# Calculated mean nearest-neighbour distance, band gap and surface energy of films that contain selenium

Below are 12 films that contain selenium. For each, the mean nearest-neighbour distance, band gap and surface energy were calculated. The calculations used PBE in VASP 6.6.1.

| crystal | crystal structure | film | mean nearest-neighbour distance (Å) | band gap (eV) | surface energy (J/m²) |
|---|---|---|---|---|---|
| TaNbSe3(010) | P2_1/m | 5.2 Å | 2.5351 | 0.392 | 0.65 |
| PdSe2(111) | Pa-3 | 3.6 Å | 2.3821 | 0.000 | 0.58 |
| NaCrSe2(11-20) | R-3m | 3.8 Å | 2.5447 | 0.000 | 0.41 |
| Ni3Se4(110) | C2/m | 10.4 Å | 2.3525 | 0.000 | 0.36 |
| Mg3SeO2(11-20) | P-3m1 | 9.9 Å | 2.1240 | 0.000 | 0.36 |
| MgCd2Se3(10-10) | P6_3mc | 11.3 Å | 2.5977 | 1.441 | 0.29 |
| ZnCdTeSe(11-20) | R3m | 6.6 Å | 2.5392 | 1.510 | 0.27 |
| ZnCd3Te2Se2(010) | Cm | 11.1 Å | 2.6160 | 1.263 | 0.20 |
| CdHgSeS(11-20) | P3m1 | 6.5 Å | 2.5389 | 1.477 | 0.19 |
| TiSnSe4(110) | Imma | 5.3 Å | 2.5120 | 0.491 | 0.19 |
| Cd2TeSe(11-20) | P3m1 | 9.1 Å | 2.6854 | 1.467 | 0.17 |
| FeCuSe2(11-20) | P3m1 | 5.9 Å | 2.3331 | 0.000 | 0.13 |

In most pairs of crystals, the one with the larger band gap also has the larger mean nearest-neighbour distance. TiSnSe4(110) and NaCrSe2(11-20) break the tendency. With 0.491 eV, the band gap of TiSnSe4(110) is larger than the 0.000 eV of NaCrSe2(11-20). Its mean nearest-neighbour distance, 2.5120 Å, is smaller than the 2.5447 Å of NaCrSe2(11-20).

ZnCdTeSe(11-20) and ZnCd3Te2Se2(010) form another exception. ZnCdTeSe(11-20) has the larger band gap, 1.510 eV against 1.263 eV. Its mean nearest-neighbour distance is nonetheless smaller, 2.5392 Å against 2.6160 Å. Averaged over the 5 crystals that contain cadmium, the band gap is 1.432 eV. Averaged over the others, it is 0.126 eV.